### Gallium-doped crystals: maximum atomic spin moment and maximum gap near the Fermi level

This section collects maximum atomic spin moment and maximum gap near the Fermi level for 11 gallium-doped crystals. All values are my own r2SCAN+rVV10 results from the unnamed code. The geometries come from a prior relaxation with r2SCAN.

```
crystal      crystal structure                      defect  max. spin moment of an atom (μB)  max. gap near the Fermi level (eV)
Ge2SnO6                   C2/c  Ga-doped, cell of 36 atoms                              0.24                               3.139
Rb4Ni3Pd3S8                 C2  Ga-doped, cell of 36 atoms                              0.78                               0.383
MnS                      I-4m2  Ga-doped, cell of 32 atoms                              4.13                               1.662
Na2NiO2                   Immm  Ga-doped, cell of 35 atoms                              0.51                               0.666
Ag2SO3                  P2_1/c  Ga-doped, cell of 48 atoms                              0.24                               1.408
Sr4SnO6                   R-3c  Ga-doped, cell of 44 atoms                              0.13                               3.561
Y2Si2O7                 P2_1/m  Ga-doped, cell of 44 atoms                              0.14                               5.564
SiGeSnN4                P2_1/m  Ga-doped, cell of 28 atoms                              0.25                               2.147
MnF2                  P4_2/mnm  Ga-doped, cell of 24 atoms                              4.22                               1.053
BaGeB2O6                   R-3  Ga-doped, cell of 70 atoms                              0.07                               4.730
CaGe2O5                   Pbam  Ga-doped, cell of 32 atoms                              0.24                               3.474
```

The maximum atomic spin moment is largest for Ga-doped MnF2 and smallest for Ga-doped BaGeB2O6. As a rule, a larger maximum atomic spin moment goes with a smaller maximum gap near the Fermi level here, with some exceptions. The tendency does not hold for Ga-doped MnS and Ga-doped Na2NiO2. Although Ga-doped MnS has the larger maximum atomic spin moment, 4.13 μB compared with 0.51 μB, its maximum gap near the Fermi level of 1.662 eV is larger than the 0.666 eV of Ga-doped Na2NiO2. Averaged over the 7 crystals that contain oxygen, the maximum atomic spin moment is 0.22 μB. For the rest it is 2.34 μB.